Ionisation energy, minimum direct gap and surface energy of films that contain phosphorus from calculation

I ran r2SCAN+D3(BJ)-ATM calculations in the unnamed code for 15 films that contain phosphorus, and the table gives the ionisation energy, minimum direct gap and surface energy that came out of them.

```
crystal,crystal structure,film,ionisation energy (eV),minimum direct gap (eV),surface energy (J/m²)
CsCd4P3(11-20),R-3m,10.9 Å,4.1,0.44,0.56
Ga2SbP(11-20),R3m,8.3 Å,5.1,1.48,0.65
In4AsP3(11-20),P3m1,8.4 Å,5.5,1.77,0.70
La5As4P(010),Immm,6.1 Å,3.7,0.34,0.74
InP(11-20),wurtzite,8.4 Å,5.6,1.89,0.74
BaNaP(10-10),P-62m,13.6 Å,2.4,0.89,0.74
AlGa3As2P2(010),Cm,3.9 Å,5.7,2.33,0.77
Sr2ZnAsP(110),Cmc2_1,4.1 Å,3.2,1.42,0.82
GaIn4P5(11-20),R3m,6.1 Å,5.5,1.08,0.87
AlGaInP3(11-20),P3m1,9.9 Å,5.6,1.62,0.94
SrCaZn4P4(010),C2/m,8.0 Å,4.2,1.69,0.94
ZnAlPS(11-20),R3m,5.7 Å,5.9,1.50,0.96
Al6As5P(10-10),P31m,6.0 Å,5.8,1.70,0.96
RuPSe(010),P2_1/c,5.9 Å,5.1,0.43,1.44
BP(11-20),R-3m,9.7 Å,5.5,0.98,2.29
```

A higher ionisation energy usually goes with a larger minimum direct gap here. RuPSe(010) and Sr2ZnAsP(110) go against this: with 5.1 eV against 3.2 eV, RuPSe(010) has the higher ionisation energy, while its minimum direct gap (0.43 eV) is smaller than that of Sr2ZnAsP(110) (1.42 eV). A further exception is GaIn4P5(11-20). Its ionisation energy is higher than that of SrCaZn4P4(010) (5.5 eV against 4.2 eV), yet its minimum direct gap is smaller (1.08 eV against 1.69 eV). The minimum direct gap ranges from 0.34 eV for La5As4P(010) to 2.33 eV for AlGa3As2P2(010). A similar ionisation energy does not guarantee a similar minimum direct gap. InP(11-20) has 5.6 eV and BP(11-20) has 5.5 eV, but their minimum direct gaps are 1.89 eV and 0.98 eV. If I take the 4 crystals that contain aluminium, their minimum direct gaps average 1.79 eV. For the rest of the table the average is 1.13 eV.